The table below lists the density of states near the Fermi level and work function of 9 films that contain silicon. All values were calculated with HSE06 in the unnamed code. The crystal structures used here had been relaxed beforehand with PBEsol.

\begin{tabular}{lrrrr}
\hline
crystal & crystal structure & film & DOS within 0.2 eV of the Fermi level (states/eV per atom) & work function (eV) \\
\hline
PtSi(110) & – & 8 Å, Si at the surface & 0.223 & 4.87 \\
AlPt5Si4(110) & – & 8 Å, Al at the surface & 0.302 & 4.42 \\
Ni9Si16Ge2(311) & – & 15 Å, Ge at the surface & 0.149 & 4.76 \\
Al13Co6Ni3Ir6Si2(110) & – & 8 Å, Si at the surface & 0.258 & 4.62 \\
Al2Ni9Si16(311) & – & 15 Å, Al at the surface & 0.252 & 4.82 \\
Pt5Si4Ge(110) & – & 8 Å, Ge at the surface & 0.264 & 4.73 \\
NiSi2(311) & – & 15 Å, Si at the surface & 0.155 & 5.01 \\
Si2Ge3C(11-20) & P3m1 & 5.6 Å & 0.193 & 4.81 \\
Ni9Si16Sn2(311) & – & 15 Å, Sn at the surface & 0.144 & 4.40 \\
\hline
\end{tabular}

At the two ends of the range in density of states near the Fermi level are AlPt5Si4(110), with 0.302 states/eV per atom, and Ni9Si16Sn2(311), with 0.144 states/eV per atom. We find no clear connection between the density of states near the Fermi level and the work function for these crystals. If the table is split into the 3 crystals that contain aluminium and the others, the mean density of states near the Fermi level is 0.271 states/eV per atom for the first group and 0.188 states/eV per atom for the second.